### Results for crystals that contain cadmium: bulk modulus, volume per atom and maximum zone-centre phonon frequency without LO shift

For 9 crystals that contain cadmium, the bulk modulus, volume per atom and maximum zone-centre phonon frequency without LO shift were calculated with MACE-MPA-0 in MACE. The results are given in the following table.

| crystal | bulk modulus (GPa) | volume per atom (Å³) | max. phonon at Γ, no LO shift (cm⁻¹) |
|---|---|---|---|
| TiCd2GeO6 (R3) | 144 | 12.06 | 651.71 |
| MgCd6O7 (C2/m) | 123 | 13.06 | 445.43 |
| TiCdSO2 (P4/mmm) | 117 | 14.86 | 438.27 |
| Mg4ZnCdAs4 (Pm) | 45 | 21.82 | 255.92 |
| GaCdS2Cl (P2/m) | 43 | 24.33 | 356.05 |
| CdCu2SiTe3Se (Cm) | 47 | 27.54 | 335.29 |
| Ca8MgCdSe10 (P3m1) | 41 | 31.38 | 233.91 |
| Nb2Cd3Bi4 (P-43m) | 47 | 31.78 | 137.16 |
| MnCd5Te4Se2 (Cm) | 37 | 33.77 | 195.94 |

The data indicate that bulk modulus and volume per atom tend to move in opposite directions. A higher bulk modulus is mostly accompanied by a smaller volume per atom. The tendency is not followed by Nb2Cd3Bi4 and GaCdS2Cl. Here Nb2Cd3Bi4 has the higher bulk modulus, 47 GPa compared with 43 GPa, while its volume per atom of 31.78 Å³ is larger than the value of 24.33 Å³ for GaCdS2Cl. Separating the 3 crystals that contain oxygen from the rest gives mean bulk moduli of 128 GPa and 43 GPa, respectively.